## Density and mean nearest-neighbour distance across a set of crystals of space group R32 that contain oxygen

The entries of the following table give the density and mean nearest-neighbour distance of 8 crystals of space group R32 that contain oxygen, as computed with PET-OMAD-S in UPET 0.3.1. The mean atomic mass listed in the table is obtained from the formula, not from the calculations.

```
crystal	density (g/cm³)	mean nearest-neighbour distance (Å)	mean atomic mass (u)
LaAl2BiO6	7.61	2.012	49.78
LaYAl2O6	5.93	1.990	37.78
LaSc2BO6	4.64	1.787	33.56
Sc2PbB2O7	3.59	1.604	35.89
SnO2	3.23	1.943	50.24
GeO2	3.07	1.747	34.88
CO2	2.66	1.385	14.67
SiO2	2.06	1.623	20.03
```

On the whole, the mean nearest-neighbour distance follows the density, with crystals of higher density mostly showing a larger mean nearest-neighbour distance. The trend does not hold for every pair. For Sc2PbB2O7 the density is 3.59 g/cm³, higher than the 3.07 g/cm³ of GeO2, but the mean nearest-neighbour distance of Sc2PbB2O7 is 1.604 Å, which is smaller than the 1.747 Å found for GeO2. The 3 crystals that contain lanthanum have a mean density of 6.06 g/cm³, while the mean for the remaining crystals is 2.92 g/cm³. At 7.61 g/cm³, the density of LaAl2BiO6 is highest among these crystals, and at 2.06 g/cm³, that of SiO2 is lowest.